# Poisson's ratio, Debye temperature and shear modulus computed for crystals of three elements

We calculate the Poisson's ratio, Debye temperature and shear modulus of 7 crystals of three elements with r2SCAN in GPAW 26.7.0, and the following table reports the results. The mean atomic mass does not come from the calculations. It follows directly from the formula.

| crystal | mean atomic mass (u) | Poisson's ratio | elastic Debye temperature (K) | shear modulus (GPa) |
|---|---|---|---|---|
| ScMnS2 (P4/mmm) | 41.0 | 0.2848 | 450.6 | 48.3 |
| GeSnS2 (P4/mmm) | 63.9 | 0.2612 | 322.8 | 36.0 |
| Ca3SnSe4 (Pm-3m) | 69.4 | 0.2425 | 303.6 | 32.6 |
| In2AsP (Pmn2_1) | 83.9 | 0.2857 | 275.4 | 32.0 |
| NaSnSb (P6_3mc) | 87.8 | 0.2493 | 192.4 | 15.6 |
| NaGaSe2 (I-42d) | 62.7 | 0.3726 | 169.1 | 8.8 |
| HgCdTe2 (P6_3mc) | 142.1 | 0.3450 | 147.3 | 13.9 |

The table shows a general tendency for the Debye temperature to rise as the shear modulus rises. One exception concerns HgCdTe2 and NaGaSe2: HgCdTe2 has the higher shear modulus, 13.9 GPa compared with 8.8 GPa, but its Debye temperature, 147.3 K, is lower than the 169.1 K of NaGaSe2. ScMnS2 shows the highest shear modulus in the table (48.3 GPa), while NaGaSe2 shows the lowest (8.8 GPa).